Below are the Poisson's ratio, elastic constant C44, shear modulus and density of 9 crystals that contain indium, all calculated with SevenNet-0 in SevenNet.

| crystal | structure | Poisson's ratio | C44 (GPa) | shear modulus (GPa) | density (g/cm³) |
|---|---|---|---|---|---|
| In2Cd | antifluorite | 0.43 | 8.1 | 5 | 6.7 |
| In2Au | antifluorite | 0.41 | 7.9 | 9 | 9.5 |
| InCu2Sb | P-6m2 | 0.40 | 19.2 | 16 | 7.8 |
| AlInCdO4 | R3m | 0.39 | 24.6 | 35 | 5.9 |
| Cs2ScInF6 | Fm-3m | 0.35 | 7.2 | 12 | 4.3 |
| ZnIn4CdO8 | F-43m | 0.35 | 53.0 | 42 | 6.5 |
| AlIn2As3 | P3m1 | 0.31 | 18.1 | 21 | 4.8 |
| Al4InN5 | R3m | 0.30 | 72.5 | 87 | 4.2 |
| LiHf2InO6 | R3 | 0.29 | 43.9 | 51 | 7.6 |

Of all the crystals here, In2Cd has the highest Poisson's ratio (0.43) and LiHf2InO6 the lowest (0.29). On the whole, the shear modulus falls as the Poisson's ratio rises in this table.

AlInCdO4 and Cs2ScInF6 go the other way. The Poisson's ratio is 0.39 for AlInCdO4 and 0.35 for Cs2ScInF6, so higher for AlInCdO4, but the shear modulus of AlInCdO4 is higher, 35 GPa against 12 GPa. A mean Poisson's ratio of 0.39 holds for the 3 crystals that contain cadmium, compared with 0.34 for the others.